**Crystals of space group R-3m and their band gap and Poisson's ratio**

For 11 crystals of space group R-3m, the band gap and Poisson's ratio were calculated with optB88-vdW. The program used was SIESTA 5.4.2. The table below shows the results.

| crystal | band gap (eV) | Poisson's ratio |
|---|---|---|
| Ge2SeS | 0.219 | 0.2010 |
| YGaN2 | 1.564 | 0.3865 |
| C | 0.000 | 0.2124 |
| MgCl2 | 5.453 | 0.2719 |
| ZnSiN2 | 2.218 | 0.2703 |
| CdCl2 | 3.335 | 0.3047 |
| Cd | 0.000 | 0.4132 |
| ZnCl2 | 4.219 | 0.3038 |
| HgCl2 | 2.075 | 0.3315 |
| SrPbF4 | 4.582 | 0.3554 |
| FeCl2 | 0.000 | 0.2910 |

The series ZnCl2 4.219 eV, CdCl2 3.335 eV, HgCl2 2.075 eV differs in one element only, which moves down a group of the periodic table. Along the series the band gap decreases at every step. The band gap does not follow the Poisson's ratio in any clear way for these crystals. The Poisson's ratio of MgCl2 is 0.2719 and that of ZnSiN2 is 0.2703, almost the same. Their band gaps, 5.453 eV and 2.218 eV, differ clearly.